**Computed mean nearest-neighbour distance, density and minimum direct gap of selected crystals that contain zirconium**

The table below lists the mean nearest-neighbour distance, density and minimum direct gap of 13 crystals that contain zirconium, calculated with PBE+U in SIESTA 5.4.2. The mean atomic mass is determined by the formula and does not depend on the calculations.

```
crystal	structure	mean nearest-neighbour distance (Å)	density (g/cm³)	minimum direct gap (eV)	mean atomic mass (u)
ZrGeO4	I-4m2	1.975	4.82	2.717	37.98
ZrSiO4	F-43m	1.698	2.12	5.262	30.55
ZrTiO4	P2/c	1.986	4.22	2.907	33.85
ZrTiPb2O6	P4mm	2.076	7.61	2.793	64.95
ZrSi3O8	P3m1	1.655	2.05	4.777	25.29
ZrZnF6	Fm-3m	2.023	3.37	6.495	33.82
ZrHf2TiSe8	P-42m	2.633	6.61	0.417	93.99
BaZr2PbO6	Pmm2	2.211	6.83	3.431	62.30
Zr2TiPb3O9	Amm2	2.113	7.71	2.716	66.39
Sr3ZrTi2O9	P4/mmm	2.155	4.99	2.570	39.59
ZrTiO4	I-4m2	2.012	4.21	2.820	33.85
ZrTi3O8	P3m1	1.841	1.88	3.570	30.23
ZrHfO4	I-4m2	2.080	6.38	4.138	55.62
```

ZrZnF6 has the largest minimum direct gap in the table, at 6.495 eV, whereas the smallest minimum direct gap belongs to ZrHf2TiSe8, at 0.417 eV. Crystals with a higher mean atomic mass tend to have a smaller minimum direct gap, although the trend is not perfect. ZrHfO4 and ZrTiO4 (I-4m2) go against this tendency. The mean atomic mass is higher for ZrHfO4 (55.62 u) than for ZrTiO4 (I-4m2) (33.85 u), whereas the minimum direct gap of ZrHfO4, 4.138 eV, is larger than that of ZrTiO4 (I-4m2), 2.820 eV. With a mean atomic mass of 33.82 u, ZrZnF6 is very close to ZrTiO4 (I-4m2) (33.85 u), but the minimum direct gap differs markedly between the two (6.495 eV against 2.820 eV).